### Calculated maximum atomic spin moments of crystals that contain cobalt

The 12 crystals that contain cobalt below are listed with their maximum atomic spin moments, computed by BLYP in SIESTA. All calculations use structures previously relaxed with PBE. Mean atomic mass: computed from the formula, independent of the calculations.

\begin{tabular}{lrrr}
\hline
crystal & structure & mean atomic mass (u) & max. spin moment of an atom (μB) \\
\hline
Mn3Co3S8 & R-3m & 42.72 & 2.749 \\
V4Co2Ni2Si3Ge & Fmm2 & 49.66 & 0.585 \\
V2CoNiSiGe & I2\_12\_12\_1 & 53.37 & 0.501 \\
V4Co2Ni2SiGe3 & Fmm2 & 57.08 & 0.681 \\
CoNi2Pd & F-43m & 70.68 & 1.962 \\
FeCo3Ni3Pt & P4mm & 75.48 & 2.727 \\
Co5NiAg6 & P3m1 & 83.38 & 1.767 \\
Co5CuAg6 & P3m1 & 83.79 & 1.765 \\
Co5Ag6Ir & P3m1 & 94.51 & 1.786 \\
Co5Ag6Au & P3m1 & 94.90 & 1.790 \\
CoWGe & P-62m & 105.13 & 0.631 \\
Co3Ir2 & Immm & 112.25 & 1.613 \\
\hline
\end{tabular}

Of the crystals listed, Mn3Co3S8 has the largest maximum atomic spin moment (2.749 μB) and V2CoNiSiGe the smallest (0.501 μB). Sorting by mean atomic mass does not bring the values of maximum atomic spin moment into any recognizable order. Within the table, the 4 crystals that contain germanium show a mean maximum atomic spin moment of 0.600 μB, compared with 2.020 μB for those that do not.